The data set covers 12 crystals of two elements. For each of them it gives the elastic constant C11, Young's modulus and Debye temperature, calculated with optB86b-vdW using VASP 6.6.1.

| crystal | structure | C11 (GPa) | Young's modulus (GPa) | elastic Debye temperature (K) |
|---|---|---|---|---|
| CdTe | zinc blende | 48.5 | 33.8 | 151.79 |
| CdSe | zinc blende | 59.2 | 37.2 | 171.95 |
| LiAl | Fd-3m | 70.5 | 83.0 | 576.39 |
| InAs | zinc blende | 72.4 | 63.4 | 229.62 |
| AlSb | zinc blende | 78.0 | 72.0 | 279.64 |
| ScAl3 | Cu3Au type | 179.6 | 165.8 | 609.14 |
| YAs | rock salt | 196.5 | 132.5 | 353.49 |
| AlN | zinc blende | 287.2 | 303.0 | 925.12 |
| FeNi3 | Cu3Au type | 294.9 | 259.6 | 508.46 |
| MnCo | CsCl type | 315.5 | 277.0 | 531.35 |
| TaC | zinc blende | 328.9 | 214.9 | 366.67 |
| AlN | rock salt | 447.2 | 520.0 | 1193.37 |

The highest Debye temperature in the table belongs to AlN (rock salt), at 1193.37 K, and the lowest to CdTe, at 151.79 K. Across the table, a higher Young's modulus is mostly found in crystals whose Debye temperature is higher.

Not every pair follows this. LiAl has a higher Debye temperature than TaC, 576.39 K against 366.67 K, yet its Young's modulus is lower: 83.0 GPa against 214.9 GPa. For the crystals that contain aluminium, 5 in number, the mean Debye temperature is 716.73 K. The rest come to 330.48 K.